Results for point defects in crystals that contain nitrogen, maximum atomic spin moment and maximum gap near the Fermi level

All 9 point defects in crystals that contain nitrogen in the table were run with WC in GPAW, and the columns give maximum atomic spin moment and maximum gap near the Fermi level. For the structures themselves, a prior relaxation with PBE was used.

| crystal | crystal structure | defect | max. spin moment of an atom (μB) | max. gap near the Fermi level (eV) |
|---|---|---|---|---|
| Ge3N4 | P31c | Ge vacancy (site 2 of 2), cell of 27 atoms | 0.332 | 1.0 |
| AlGaInN3 | Pmm2 | In vacancy (site 2 of 2), cell of 23 atoms | 0.249 | 0.3 |
| Si3N4 | P6_3/m | C-doped, cell of 28 atoms | 0.238 | 2.4 |
| Si3Ge3N8 | P-6 | C-doped, cell of 42 atoms | 0.237 | 1.9 |
| Al2Ga3InN6 | Cm | Al vacancy (site 1 of 2), cell of 35 atoms | 0.237 | 1.0 |
| Al5GaN6 | P31m | C-doped, cell of 36 atoms | 0.181 | 2.8 |
| SiGeN2O | P2_1 | Sb-doped, cell of 30 atoms | 0.179 | 1.5 |
| GaN | wurtzite | Ga interstitial, cell of 37 atoms | 0.112 | 0.9 |
| Hf3Si3N8 | R3 | N vacancy (next to 2 Si), cell of 27 atoms | 0.101 | 0.7 |

For these crystals, knowing the maximum gap near the Fermi level tells you little about the maximum atomic spin moment. For the In vacancy in AlGaInN3 the maximum gap near the Fermi level is 0.3 eV, the smallest in the set, whereas C-doped Al5GaN6 reaches 2.8 eV, the largest.